This table covers 8 crystals that contain niobium. Listed are net spin moments per atom, calculated at the r2SCAN level with VASP 6.6.1. All structures had been relaxed with PBE before these calculations. The mean atomic mass column is derived from the formula and was not calculated.

| crystal | net moment per atom (μB) | mean atomic mass (u) |
|---|---|---|
| NbCrO4 (Cmmm) | 0.50 | 34.8 |
| Ca2NbVO6 (P4/mmm) | 0.18 | 32.0 |
| Nb2VCN2 (P-3m1) | 0.30 | 46.1 |
| Ti2NbVO8 (Pmmm) | 0.16 | 30.6 |
| Nb2VWO8 (Pmmm) | 0.24 | 45.7 |
| HfTiNb2O8 (Cmm2) | 0.17 | 45.0 |
| NbMn2Al (Heusler) | 1.06 | 57.4 |
| Ti3NbO8 (C2/m) | 0.07 | 30.4 |

NbMn2Al has the largest net spin moment per atom, 1.06 μB, and Ti3NbO8 the smallest, 0.07 μB. Crystals with a larger net spin moment per atom mostly have a higher mean atomic mass as well. An exception: NbCrO4 has a net spin moment per atom of 0.50 μB against 0.24 μB for Nb2VWO8, so the larger value, but a mean atomic mass of 34.8 u against 45.7 u, which is lower.